# Computed mean nearest-neighbour distance, lattice parameter b, lattice parameter c and density of crystals of space group Pna2_1 that contain nitrogen

The values below were calculated, not measured. They cover mean nearest-neighbour distance, lattice parameter b, lattice parameter c and density for 10 crystals of space group Pna2_1 that contain nitrogen and were obtained with PET-OMat-S in UPET 0.3.1.

```
crystal  mean nearest-neighbour distance (Å)  b (Å)   c (Å)  density (g/cm³)
ZnSnN2                                 2.074   6.81  5.5410             6.32
CdGeN2                                 1.977   6.96  5.4990             6.51
InAlN2                                 1.971   6.70  5.4065             5.40
ScAlN2                                 1.946   6.80  5.0178             3.36
MgGeN2                                 1.929   6.66  5.2259             4.29
ZnGeN2                                 1.920   6.49  5.2523             5.87
MnSiN2                                 1.850   6.53  5.1140             4.14
MgSiN2                                 1.835   6.50  5.0304             3.08
ZnSiN2                                 1.829   6.32  5.0677             4.77
BeSiN2                                 1.755   5.78  4.7028             3.18
```

In lattice parameter b, the table spanned 5.78 Å (BeSiN2) to 6.96 Å (CdGeN2). On the whole, a larger lattice parameter b went with a larger mean nearest-neighbour distance in this table.

The comparison of CdGeN2 with ZnSnN2 ran the other way. With 6.96 Å against 6.81 Å, CdGeN2 had the larger lattice parameter b, yet its mean nearest-neighbour distance of 1.977 Å was smaller than the 2.074 Å of ZnSnN2. Going down the group in ZnSiN2 6.32 Å, ZnGeN2 6.49 Å, ZnSnN2 6.81 Å, the lattice parameter b increased at every step.